Computed gap between filled and empty levels and outward shift of the neighbours of selected point defects in crystals that contain aluminium

This table lists the gap between filled and empty levels and outward shift of the neighbours of 8 point defects in crystals that contain aluminium, calculated with PBEsol in GPAW 26.7.0.

```
crystal   crystal structure                                                                        defect  gap between filled and empty levels (eV)  mean outward shift of neighbours (Å)
Al2O3                   R3m                                     O vacancy (site 1 of 3), cell of 34 atoms                                      3.29                                -0.129
Al4As3P                Pmm2                              P-on-As antisite (site 1 of 2), cell of 32 atoms                                      1.22                                -0.063
AlIn5P6                  Cm                             Al-on-In antisite (site 3 of 5), cell of 24 atoms                                      1.00                                -0.122
NbAlO4                I-4m2                                           Al-on-Nb antisite, cell of 30 atoms                                      0.12                                -0.025
Al5As4P                 R3m                             As-on-Al antisite (site 3 of 5), cell of 40 atoms                                      0.00                                 0.124
Na3AlP2                Ibam                                                  Al vacancy, cell of 23 atoms                                      0.00                                 0.119
Ga3AlAs4               I222  Al-on-As antisite, +0.5% biaxial strain in the (100) plane, cell of 32 atoms                                      0.00                                 0.063
AlGa4As5               Imm2                            Ga-on-As antisite (next to 4 Ga), cell of 30 atoms                                      0.00                                -0.021
```

Across the table, the gap between filled and empty levels mostly falls as the outward shift of the neighbours rises, though not in every case. The P-on-As antisite in Al4As3P and the Al-on-In antisite in AlIn5P6 run against the tendency: with an outward shift of the neighbours of -0.063 Å against -0.122 Å, the P-on-As antisite in Al4As3P has the larger outward shift of the neighbours, whereas its gap between filled and empty levels, 1.22 eV against 1.00 eV, is larger.